**Computed band gap and surface energy for films with (100) faces that contain selenium**

For 6 films with (100) faces that contain selenium, the band gap and surface energy given below were calculated with PBE in VASP 6.6.1.

| crystal | crystal structure | film | band gap (eV) | surface energy (J/m²) |
|---|---|---|---|---|
| Pb5SeS4(100) | Immm | 6.4 Å | 0.0 | 0.51 |
| Na3AsSe4(100) | P-42_1c | 11.1 Å | 0.9 | 0.21 |
| Cd2SeS(100) | Pmn2_1 | 8.6 Å | 1.5 | 0.29 |
| Cd5Te2Se3(100) | Imm2 | 6.8 Å | 1.5 | 0.25 |
| MgZn2SeS2(100) | I-4m2 | 6.0 Å | 2.2 | 0.45 |
| Pb5Te4Se(100) | C2/m | 6.6 Å | 0.7 | 0.35 |

The lowest surface energy, 0.21 J/m², belongs to Na3AsSe4(100), and the highest, 0.51 J/m², to Pb5SeS4(100). No consistent trend links the band gap to the surface energy here. Averaged over the 3 crystals that contain sulfur, the surface energy is 0.42 J/m², against 0.27 J/m² for the rest.